The following table collects volumes per atom for 12 crystals that contain tin. These are calculated values, obtained with PET-OMat-S using UPET. Unlike the other columns, the mean atomic mass does not come from the calculations but from the formula of each crystal.

| crystal | volume per atom (Å³) | mean atomic mass (u) |
|---|---|---|
| GeSn3O8 (I-42m) | 11.32 | 46 |
| InAg4Sn2Sb (I4/mmm) | 24.73 | 113 |
| InPtSn (Pmmn) | 22.86 | 143 |
| Mg3ZnSn2O8 (R-3m) | 11.74 | 36 |
| SnPbSeS (Amm2) | 27.84 | 109 |
| Co3Cu3Sn2 (R-3m) | 13.74 | 76 |
| GeSnC2 (P2_1/m) | 14.67 | 54 |
| ZrCo6Si2Sn4 (P-6m2) | 14.84 | 75 |
| Si4Ge3SnC8 (R3m) | 11.83 | 34 |
| Au5PdSn2 (Pmm2) | 18.98 | 166 |
| CuAg3Au2Sn2 (Amm2) | 18.74 | 127 |
| Sn2Bi2O7 (Fd-3m) | 14.07 | 70 |

Crystals with a higher mean atomic mass tend to have a larger volume per atom as well. An exception is Au5PdSn2. Its mean atomic mass (166 u) is higher than that of SnPbSeS (109 u), while its volume per atom (18.98 Å³) is smaller than that of SnPbSeS (27.84 Å³).